# Table of band gaps: crystals of space group Cmcm that contain oxygen

For this sheet I ran RPBE calculations in GPAW 26.7.0 on 6 crystals of space group Cmcm that contain oxygen. The table gives the resulting band gaps. The structures used here had already been relaxed with PBE. The column of mean atomic mass needs no calculation, since the formula determines it.

| crystal | band gap (eV) | mean atomic mass (u) |
|---|---|---|
| MgTi2O5 | 2.74 | 25.00 |
| SrCaTi2O6 | 2.12 | 31.94 |
| LiTaO3 | 3.74 | 47.18 |
| BaCoSO | 0.00 | 61.08 |
| SrTi2PbO6 | 1.55 | 48.65 |
| CoPbSO | 0.00 | 78.55 |

The band gap and the mean atomic mass tend to move in opposite directions: where the band gap is larger, the mean atomic mass is mostly lower. The tendency does not hold for LiTaO3 and MgTi2O5: although the band gap of LiTaO3 (3.74 eV) is larger than that of MgTi2O5 (2.74 eV), the mean atomic mass of LiTaO3 (47.18 u) is higher than that of MgTi2O5 (25.00 u).